## Calculated work function, mean nearest-neighbour distance and density of states near the Fermi level for films that contain ruthenium

Calculations with PBEsol in VASP 6.6.1 give the work function, mean nearest-neighbour distance and density of states near the Fermi level of the 17 films that contain ruthenium shown in the table.

<table>
<tr><th>crystal</th><th>crystal structure</th><th>film</th><th>work function (eV)</th><th>mean nearest-neighbour distance (Å)</th><th>DOS within 0.2 eV of the Fermi level (states/eV per atom)</th></tr>
<tr><td>V3Co2RuSi3(100)</td><td>Imm2</td><td>7.7 Å</td><td>4.490</td><td>2.266</td><td>0.858</td></tr>
<tr><td>Ga2RhRu(110)</td><td>Heusler</td><td>10.6 Å</td><td>4.838</td><td>2.551</td><td>0.476</td></tr>
<tr><td>Pt2Ru(111)</td><td>–</td><td>14 Å, Ru at the surface</td><td>5.379</td><td>2.680</td><td>1.490</td></tr>
<tr><td>NbAl2Ru3(010)</td><td>Cmmm</td><td>19.1 Å</td><td>4.744</td><td>2.599</td><td>0.452</td></tr>
<tr><td>CoRu(11-20)</td><td>R-3m</td><td>5.2 Å</td><td>4.568</td><td>2.439</td><td>1.513</td></tr>
<tr><td>Ru2N(11-20)</td><td>R-3m</td><td>6.8 Å</td><td>4.660</td><td>2.021</td><td>1.111</td></tr>
<tr><td>NiRu(11-20)</td><td>R-3m</td><td>5.2 Å</td><td>4.654</td><td>2.445</td><td>2.043</td></tr>
<tr><td>RhRu(11-20)</td><td>R-3m</td><td>5.3 Å</td><td>4.784</td><td>2.530</td><td>1.516</td></tr>
<tr><td>Al6Co2RhRu3(100)</td><td>P2/m</td><td>12.4 Å</td><td>4.861</td><td>2.502</td><td>0.720</td></tr>
<tr><td>TiAlRu2(110)</td><td>Heusler</td><td>4.3 Å</td><td>4.697</td><td>2.473</td><td>1.128</td></tr>
<tr><td>NiPt3Ru(001)</td><td>–</td><td>14 Å, Ni at the surface</td><td>4.580</td><td>2.554</td><td>1.327</td></tr>
<tr><td>ZrRu(110)</td><td>–</td><td>11 Å, Ru at the surface</td><td>4.248</td><td>2.735</td><td>0.679</td></tr>
<tr><td>RuO2(001)</td><td>–</td><td>8 Å, Ru at the surface</td><td>4.363</td><td>1.880</td><td>0.500</td></tr>
<tr><td>CoRuSi2(001)</td><td>–</td><td>9 Å, Ru at the surface</td><td>4.574</td><td>2.325</td><td>0.475</td></tr>
<tr><td>Zr5Co2Ru3(110)</td><td>–</td><td>11 Å, Co at the surface</td><td>3.945</td><td>2.677</td><td>0.566</td></tr>
<tr><td>Al4CuRu(11-20)</td><td>R-3m</td><td>6.1 Å</td><td>4.415</td><td>2.459</td><td>0.634</td></tr>
<tr><td>AlCu2Ru2(001)</td><td>–</td><td>7 Å, Cu at the surface</td><td>4.819</td><td>2.559</td><td>1.082</td></tr>
</table>

The work function is largest for Pt2Ru(111) and smallest for Zr5Co2Ru3(110), at 5.379 eV and 3.945 eV respectively. Plotting the work function against the density of states near the Fermi level for these entries gives no recognizable trend.